What this table holds is the surface energy, mean nearest-neighbour distance and work function of 8 films with (110) faces. None of it is measured: every value comes from PBE calculations run in GPAW.

| crystal | crystal structure | film | surface energy (J/m²) | mean nearest-neighbour distance (Å) | work function (eV) |
|---|---|---|---|---|---|
| Hf2TaNbC4(110) | P4/mmm | 9.1 Å | 1.472 | 2.2031 | 3.5 |
| AlGaCo2(110) | P4/mmm | 10.1 Å | 1.755 | 2.4528 | 4.9 |
| Al2NiCu(110) | P4/mmm | 6.2 Å | 1.269 | 2.4985 | 4.6 |
| MnZn(110) | CsCl type | 8.5 Å | 1.544 | 2.6005 | 4.6 |
| W(110) | bcc | 9.0 Å | 3.264 | 2.6929 | 4.8 |
| NbBi(110) | I4_1md | 5.5 Å | 0.284 | 2.7869 | 4.3 |
| LiPb(110) | CsCl type | 7.6 Å | 0.447 | 3.0577 | 3.9 |
| K(110) | bcc | 11.2 Å | 0.107 | 4.5392 | 2.4 |

Of all the crystals here, the work function is largest for AlGaCo2(110) (4.9 eV) and smallest for K(110) (2.4 eV). There is a tendency here: where the surface energy is higher, the work function is usually larger too. The tendency does not hold for every pair. Hf2TaNbC4(110) has the higher surface energy (1.472 J/m² against 0.284 J/m² for NbBi(110)), yet its work function of 3.5 eV is smaller than that of NbBi(110), at 4.3 eV.